### Band gap and density calculated for crystals that contain arsenic

We calculated the band gap and density of 17 crystals that contain arsenic with LDA in GPAW. The results are collected in the table. The band gaps obtained with LDA are typically smaller than those measured.

\begin{tabular}{lrrr}
\hline
crystal & structure & band gap (eV) & density (g/cm³) \\
\hline
CsNa2As & Heusler & 0.68 & 4.0 \\
Al2Ga2AsP3 & Amm2 & 1.23 & 3.6 \\
Al2BAs3 & P3m1 & 0.50 & 4.1 \\
Ga3BAs4 & P-43m & 0.62 & 5.4 \\
B2SbAs & P-4m2 & 0.79 & 5.9 \\
SrFe2As2 & I4/mmm & 0.00 & 6.9 \\
InBAsN & P3m1 & 0.00 & 5.7 \\
YCuAs2 & P4/nmm & 0.00 & 7.1 \\
Al6As5P & P3m1 & 1.26 & 3.6 \\
GaIn3As4 & P-43m & 0.00 & 5.7 \\
AlIn3As4 & P-43m & 0.24 & 5.4 \\
Na3As & P6\_3/mmc & 0.19 & 2.6 \\
TaAs2 & C2/m & 0.00 & 10.6 \\
Ga2AsP & Pmc2\_1 & 0.91 & 4.8 \\
SnAs & rock salt & 0.00 & 7.1 \\
SiPbAs2 & P3m1 & 0.00 & 6.1 \\
Ga3AlAs4 & P3m1 & 0.62 & 5.0 \\
\hline
\end{tabular}

TaAs2 shows the highest density in the table, 10.6 g/cm³, while Na3As shows the lowest, 2.6 g/cm³. Crystals with a higher density mostly have a smaller band gap. The tendency fails for B2SbAs and Na3As. Although B2SbAs has the higher density, 5.9 g/cm³ against 2.6 g/cm³, its band gap of 0.79 eV is larger than the 0.19 eV of Na3As. Of the crystals in the table, 3 contain phosphorus. Their mean density is 4.0 g/cm³, while the others average 5.8 g/cm³.